### Change in volume per atom and distance to the site's neighbours of point defects in crystals that contain oxygen

SevenNet-l3i5 calculations in SevenNet gave the change in volume per atom and distance to the site's neighbours listed here for 15 point defects in crystals that contain oxygen.

```
crystal,crystal structure,defect,change in volume (%),mean distance to neighbours (Å)
Mg2SiO4,P-3m1,"N-doped, cell of 42 atoms",0.203,1.66
HfPbO3,Pbam,"Al-doped, cell of 40 atoms",-2.149,1.84
TiZnO3,R3c,12.5% Al,-1.055,1.95
MgAlInO4,R3m,"Ti-doped, cell of 28 atoms",2.113,1.97
Li2TaNbO6,R3,"Ti-doped, cell of 40 atoms",-0.551,2.01
FeCo2O4,Imma,12.5% Mn,0.302,2.02
Ta2O5,Cmmm,"F-doped, cell of 28 atoms",0.382,2.04
Mg3ZnO4,Pmm2,"N-doped, cell of 32 atoms",0.421,2.08
BaSrZr2O6,I-42m,16.7% N,1.858,2.18
Ba2NbGaO6,P4/mmm,"F-doped, cell of 40 atoms",0.835,2.28
LuAl2GaO6,R3,"Cd-doped, cell of 40 atoms",3.042,2.30
La3Ni2O6,I4/mmm,"N-doped, cell of 33 atoms",1.946,2.33
NaLiAl2O4,C2/m,"Ag-doped, cell of 32 atoms",2.640,2.37
ZnCuO2,P3m1,"Cl-doped, cell of 36 atoms",3.535,2.43
Ba2ZrHfO6,P4/mmm,"Cl-doped, cell of 30 atoms",3.706,2.53
```

The change in volume per atom ranges from -2.149 % for Al-doped HfPbO3 to 3.706 % for Cl-doped Ba2ZrHfO6. A larger change in volume per atom tends to go with a larger distance to the site's neighbours.

Ti-doped MgAlInO4 and N-doped Mg3ZnO4 are an exception. With 2.113 % against 0.421 %, Ti-doped MgAlInO4 has the larger change in volume per atom, yet its distance to the site's neighbours of 1.97 Å is smaller than the 2.08 Å of N-doped Mg3ZnO4. Likewise, N-doped Mg2SiO4 has a larger change in volume per atom than TiZnO3 with 12.5% Al (0.203 % against -1.055 %), yet its distance to the site's neighbours is smaller, at 1.66 Å against 1.95 Å. Crystals that contain aluminium (3 in the table) average 2.598 % in change in volume per atom, the rest 0.786 %.